## Calculated distance to the site's neighbours, change in volume per atom, substitution energy and gap between filled and empty levels for point defects in crystals that contain selenium

Here are 6 point defects in crystals that contain selenium, each with its distance to the site's neighbours, change in volume per atom, substitution energy and gap between filled and empty levels as calculated by PBEsol. The calculations were run in Quantum ESPRESSO.

```json
[
  {"crystal": "Na3CaYSe4", "crystal structure": "P-43m", "defect": "La-doped, cell of 36 atoms", "mean distance to neighbours (Å)": 2.9128, "change in volume (%)": 1.41, "substitution energy (eV)": -0.445, "gap between filled and empty levels (eV)": 2.45},
  {"crystal": "RbKSe3", "crystal structure": "P1", "defect": "Te-doped, cell of 30 atoms", "mean distance to neighbours (Å)": 2.6327, "change in volume (%)": 1.63, "substitution energy (eV)": 0.403, "gap between filled and empty levels (eV)": 0.61},
  {"crystal": "Hg2TeSe", "crystal structure": "P3m1", "defect": "Au-doped, cell of 36 atoms", "mean distance to neighbours (Å)": 2.6134, "change in volume (%)": -1.22, "substitution energy (eV)": 0.775, "gap between filled and empty levels (eV)": 0.00},
  {"crystal": "Zn3Hg3Se2S4", "crystal structure": "P3m1", "defect": "P-doped, cell of 36 atoms", "mean distance to neighbours (Å)": 2.4242, "change in volume (%)": -1.21, "substitution energy (eV)": 0.896, "gap between filled and empty levels (eV)": 0.00},
  {"crystal": "Mg2Cd4TeSe5", "crystal structure": "P3m1", "defect": "Be-doped, cell of 48 atoms", "mean distance to neighbours (Å)": 2.3770, "change in volume (%)": -1.64, "substitution energy (eV)": 1.521, "gap between filled and empty levels (eV)": 0.22},
  {"crystal": "Be3CdSe3S", "crystal structure": "R3m", "defect": "Sb-doped, cell of 32 atoms", "mean distance to neighbours (Å)": 2.4089, "change in volume (%)": 2.52, "substitution energy (eV)": 3.128, "gap between filled and empty levels (eV)": 0.00}
]
```

On the whole, the substitution energy and the gap between filled and empty levels move in opposite directions: where the substitution energy is higher, the gap between filled and empty levels is usually smaller. The tendency does not hold everywhere. Compared with Au-doped Hg2TeSe, Be-doped Mg2Cd4TeSe5 has a higher substitution energy (1.521 eV against 0.775 eV) but a larger gap between filled and empty levels (0.22 eV against 0.00 eV).

The defects are neutral, and the energies listed assume that atoms are exchanged with the pure elements.